# Table of surface energy and density of states near the Fermi level: films with (010) faces that contain ruthenium

I computed the surface energy and density of states near the Fermi level for 6 films with (010) faces that contain ruthenium with PBEsol, using the unnamed plane-wave code, and collect the results in the following table.

| crystal | crystal structure | film | surface energy (J/m²) | DOS within 0.2 eV of the Fermi level (states/eV per atom) |
|---|---|---|---|---|
| RuWO4(010) | Cmmm | 6.8 Å | 1.24 | 0.541 |
| Al6CoNiRu4(010) | Cmmm | 12.4 Å | 2.48 | 0.703 |
| TiAl5Ru6(010) | Cmmm | 19.0 Å | 2.50 | 0.810 |
| Al3CoRhRu(010) | Amm2 | 8.3 Å | 2.52 | 0.718 |
| CoNiRu(010) | P2_1/m | 6.4 Å | 2.92 | 1.529 |
| TaNb3Ru4(010) | Cmmm | 11.9 Å | 3.17 | 0.872 |

In most cases, the crystal with the higher density of states near the Fermi level also has the higher surface energy. The tendency does not hold for TiAl5Ru6(010) and Al3CoRhRu(010): although the density of states near the Fermi level of TiAl5Ru6(010) (0.810 states/eV per atom) is higher than that of Al3CoRhRu(010) (0.718 states/eV per atom), the surface energy of TiAl5Ru6(010) (2.50 J/m²) is lower than that of Al3CoRhRu(010) (2.52 J/m²). In this table CoNiRu(010) has the highest density of states near the Fermi level, 1.529 states/eV per atom, and RuWO4(010) the lowest, 0.541 states/eV per atom.